We start from 15 crystals that contain arsenic. For each of them the table gives the volume per atom and elastic constant C33, calculated at the SevenNet-0 level with SevenNet 0.13.0.

```
crystal              volume per atom (Å³)  C33 (GPa)
Nb6AsC5 (P-31m)                     12.65     290.19
TaAsO5 (P4/nmm)                     13.31     156.28
FeAsO3 (R3m)                        13.90      98.29
InAg5AsO6 (P312)                    13.92     196.55
MoAs (I4_1md)                       16.42     159.66
ErMn2AlAs (I4mm)                    16.52     143.09
SrMnNiAs2 (I-4m2)                   19.17      56.55
Na2CdFeAs2 (P-4m2)                  21.67      46.55
CuAsTe2 (R-3m)                      23.44      93.52
Al2GaAs3 (P3m1)                     23.59     116.36
Ca2Eu2As2O (I4/mmm)                 24.04      83.09
CdSiAs2 (I-42d)                     25.03      66.94
CaIn2AsP (P6_3mc)                   26.54      82.74
Al6Sb5As (P3m1)                     29.06      84.55
Cd2AsI (P3m1)                       36.32      17.95
```

The elastic constant C33 ranges from 17.95 GPa for Cd2AsI to 290.19 GPa for Nb6AsC5. Crystals with a larger volume per atom mostly have a lower elastic constant C33, although this is a tendency rather than a strict rule. Al6Sb5As and Na2CdFeAs2 go against this. The volume per atom is larger for Al6Sb5As (29.06 Å³) than for Na2CdFeAs2 (21.67 Å³), whereas the elastic constant C33 of Al6Sb5As, 84.55 GPa, is higher than that of Na2CdFeAs2, 46.55 GPa. If we take only the 3 crystals that contain cadmium, we find a mean elastic constant C33 of 43.81 GPa, compared with 130.07 GPa for all others.

A calculation like this cannot show that a crystal can be made, and some of the crystals listed have so far existed only on paper.